This table contains calculated density of states near the Fermi level, distance to the site's neighbours and change in volume per atom for 8 point defects in crystals that contain silicon. Method: PBEsol. Program: VASP.

```
crystal,crystal structure,defect,DOS within 0.4 eV of the Fermi level (states/eV per atom),mean distance to neighbours (Å),change in volume (%)
Zr3Ru2WSi3,Amm2,16.7% Hf,0.38,2.8540,-0.384
Ti3TaSi4,Pmmm,16.7% Hf,0.57,2.8352,2.666
TaSiGe,P3_212,11.1% Al,0.31,2.7494,0.533
SiGeSn2,P3m1,12.5% Ga,0.16,2.5423,0.284
NiSi,P2_13,25% Ga,0.33,2.4350,1.576
CoSi2,R-3m,"Pd-doped, −1% biaxial strain in the (111) plane, cell of 24 atoms",0.31,2.4272,1.888
ZnSiP2,R3m,"Ge-doped, cell of 28 atoms",0.26,2.3405,0.748
Si2GeC,P3m1,"B-doped, cell of 36 atoms",0.20,2.0590,0.782
```

The table shows a tendency for the distance to the site's neighbours to be larger in crystals whose density of states near the Fermi level is higher. An exception is Pd-doped CoSi2: its density of states near the Fermi level is higher than that of SiGeSn2 with 12.5% Ga (0.31 states/eV per atom against 0.16 states/eV per atom), but its distance to the site's neighbours is smaller (2.4272 Å against 2.5423 Å). The distance to the site's neighbours is largest for Zr3Ru2WSi3 with 16.7% Hf (2.8540 Å) and smallest for B-doped Si2GeC (2.0590 Å).